### Maximum atomic spin moment, gap between filled and empty levels and change in volume per atom of point defects in crystals that contain oxygen

The table below lists the maximum atomic spin moment, gap between filled and empty levels and change in volume per atom of 11 point defects in crystals that contain oxygen. All values were calculated with PBEsol using VASP.

```
crystal    crystal structure                      defect  max. spin moment of an atom (μB)  gap between filled and empty levels (eV)  change in volume (%)
ZrHfGe2O8                I-4  Bi-doped, cell of 24 atoms                              0.18                                     0.000                   5.6
SiCO4                 I4_1md                    12.5% Ga                              0.34                                     0.067                   4.9
CO2                     Ima2                     4.17% P                              0.41                                     1.294                   4.2
InAgO2                  R-3m   P-doped, cell of 28 atoms                              0.22                                     0.000                   3.8
MgO                rock salt                    6.25% Au                              0.49                                     0.469                   3.6
ZrHf3O8                P-4m2                    8.33% Bi                              0.18                                     0.138                   1.7
Sc2TaNbO8               Immm                     12.5% N                              0.50                                     0.000                   1.7
HfO2                P2_12_12                     12.5% N                              0.51                                     0.866                   1.3
Y2Ge2O7                 C2/m  Ca-doped, cell of 33 atoms                              0.20                                     0.016                   1.0
ZnGeO3                   R3c  Cu-doped, cell of 40 atoms                              0.61                                     0.000                   0.0
Mg3MnO4                Pm-3m  Fe-doped, cell of 32 atoms                              4.25                                     0.000                  -0.7
```

The change in volume per atom and the gap between filled and empty levels seem to vary independently of each other in this table.